### Films with (0001) faces: calculated ionisation energy, band gap and electron affinity

The table below gives the ionisation energy, band gap and electron affinity for 7 films with (0001) faces. All values were obtained from PBEsol calculations carried out in Quantum ESPRESSO 7.5. The crystal structures used in these calculations had been relaxed beforehand with PBE.

```
crystal       crystal structure                   film  ionisation energy (eV)  band gap (eV)  electron affinity (eV)
SnO2(0001)               P3_121                 12.8 Å                    7.41           1.42                    5.99
Ge3N4(0001)                   –  8 Å, N at the surface                    5.97           0.68                    5.30
In2O3(0001)                R-3c                  7.4 Å                    6.65           1.46                    5.19
Si(0001)               P6_3/mmc       12.7 Å, H-capped                    4.53           0.65                    3.88
MgO(0001)              P6_3/mmc                 12.7 Å                    5.57           3.26                    2.30
Al2O3(0001)                R-3c                  8.8 Å                    6.61           4.66                    1.95
MgSiO3(0001)                R-3                  9.1 Å                    5.20           4.08                    1.12
```

Of all entries, the band gap is largest for Al2O3(0001), at 4.66 eV, and smallest for Si(0001), at 0.65 eV. A larger electron affinity is, for most of the crystals, accompanied by a smaller band gap. For SnO2(0001) and Si(0001) the trend is reversed: SnO2(0001) has the larger electron affinity of the two (5.99 eV against 3.88 eV), while its band gap is larger (1.42 eV against 0.65 eV).